# Computed shear modulus and volume per atom across crystals of space group P3m1 that contain carbon

Here are 8 crystals of space group P3m1 that contain carbon, with their shear modulus and volume per atom as calculated with PET-MAD-S 1.6 using UPET. The mean atomic mass is not a result of the calculations. It follows directly from the chemical formula.

```
crystal	mean atomic mass (u)	shear modulus (GPa)	volume per atom (Å³)
Ga2CS	45.88	59	16.0
Si5PbC6	34.97	137	11.6
Si4Ge2SnC3	41.23	63	15.3
Ta2SiSnC4	69.59	73	13.7
Si4GeSnC2	40.96	59	16.7
Sn5PbC6	72.73	81	16.5
Ge5PbC6	53.53	123	12.9
GePb2C	124.76	23	25.3
```

Looking at shear modulus alone, Si5PbC6 leads with 137 GPa, and GePb2C trails with 23 GPa. By and large, the higher the shear modulus, the smaller the volume per atom. Sn5PbC6 and Si4Ge2SnC3 go against this tendency. Sn5PbC6 has the higher shear modulus (81 GPa against 63 GPa), yet its volume per atom is larger than that of Si4Ge2SnC3: 16.5 Å³ compared with 15.3 Å³. Along Si5PbC6 137 GPa, Ge5PbC6 123 GPa, Sn5PbC6 81 GPa, with a single element moving down its group, the shear modulus goes down without a break.